We computed the density and volume per atom of 9 crystals that contain tin at the PBEsol level in VASP 6.6.1, and the table gathers the values. The mean atomic mass needs no calculation beyond the formula of each crystal.

```json
[
  {"crystal": "Li4Sn2SO5", "structure": "Cm", "mean atomic mass (u)": 31.44, "density (g/cm³)": 3.93, "volume per atom (Å³)": 13.3},
  {"crystal": "Zn2SnO4", "structure": "Pbam", "mean atomic mass (u)": 44.78, "density (g/cm³)": 6.41, "volume per atom (Å³)": 11.6},
  {"crystal": "GeSn3O8", "structure": "Pmm2", "mean atomic mass (u)": 46.40, "density (g/cm³)": 6.68, "volume per atom (Å³)": 11.5},
  {"crystal": "Cu4SnN4", "structure": "P-43m", "mean atomic mass (u)": 47.66, "density (g/cm³)": 6.70, "volume per atom (Å³)": 11.8},
  {"crystal": "Nb4NiSn", "structure": "P4/mcc", "mean atomic mass (u)": 91.50, "density (g/cm³)": 8.81, "volume per atom (Å³)": 17.3},
  {"crystal": "Cs2GeSnBr6", "structure": "P4/mmm", "mean atomic mass (u)": 93.66, "density (g/cm³)": 4.37, "volume per atom (Å³)": 35.6},
  {"crystal": "Sn4TeSe2S", "structure": "Cm", "mean atomic mass (u)": 99.06, "density (g/cm³)": 6.15, "volume per atom (Å³)": 26.7},
  {"crystal": "Ge3Sn2Pb2C", "structure": "R3m", "mean atomic mass (u)": 110.22, "density (g/cm³)": 6.84, "volume per atom (Å³)": 26.8},
  {"crystal": "GeSn2Pb", "structure": "P3m1", "mean atomic mass (u)": 129.31, "density (g/cm³)": 6.51, "volume per atom (Å³)": 33.0}
]
```

- Broadly, where the mean atomic mass is higher, the volume per atom is larger too.
- One departure concerns GeSn3O8 and Li4Sn2SO5. With 46.40 u, GeSn3O8 has a higher mean atomic mass than Li4Sn2SO5 with 31.44 u, but its volume per atom is smaller: 11.5 Å³ compared with 13.3 Å³.
- Another case runs against the tendency as well. Although the mean atomic mass of Ge3Sn2Pb2C (110.22 u) is higher than that of Cs2GeSnBr6 (93.66 u), the volume per atom of Ge3Sn2Pb2C is smaller than that of Cs2GeSnBr6, with 26.8 Å³ against 35.6 Å³.
- At the top end of the volume per atom values sits Cs2GeSnBr6 with 35.6 Å³. At the bottom end is GeSn3O8 with 11.5 Å³.